**The calculated work function and density of states near the Fermi level of a set of films with (100) faces**

Here are 9 films with (100) faces, each with its work function and density of states near the Fermi level as calculated using PBE in PySCF. The structures used here come from an earlier relaxation with PBEsol, a different method from the one used for the values.

| crystal | crystal structure | film | work function (eV) | DOS within 0.2 eV of the Fermi level (states/eV per atom) |
|---|---|---|---|---|
| Ag3Sb(100) | Pmmn | 9.6 Å | 4.3 | 0.211 |
| Pd2SiGe(100) | Pmn2_1 | 6.9 Å | 4.3 | 0.351 |
| InAu3(100) | Pmmn | 9.4 Å | 4.8 | 0.357 |
| Cu3Sn(100) | Pmmn | 4.3 Å | 4.6 | 0.510 |
| HfMoSi(100) | Pnma | 13.8 Å | 3.1 | 0.530 |
| Pt2Si(100) | I4/mmm | 7.9 Å | 5.3 | 0.549 |
| Re2SiGe(100) | P2_1 | 4.8 Å | 4.8 | 0.692 |
| TaW(100) | – | 11 Å, W at the surface | 4.0 | 0.945 |
| WMo(100) | Cmmm | 4.7 Å | 4.1 | 1.959 |

Plotting the density of states near the Fermi level against the work function for these crystals would give a scatter with no clear trend.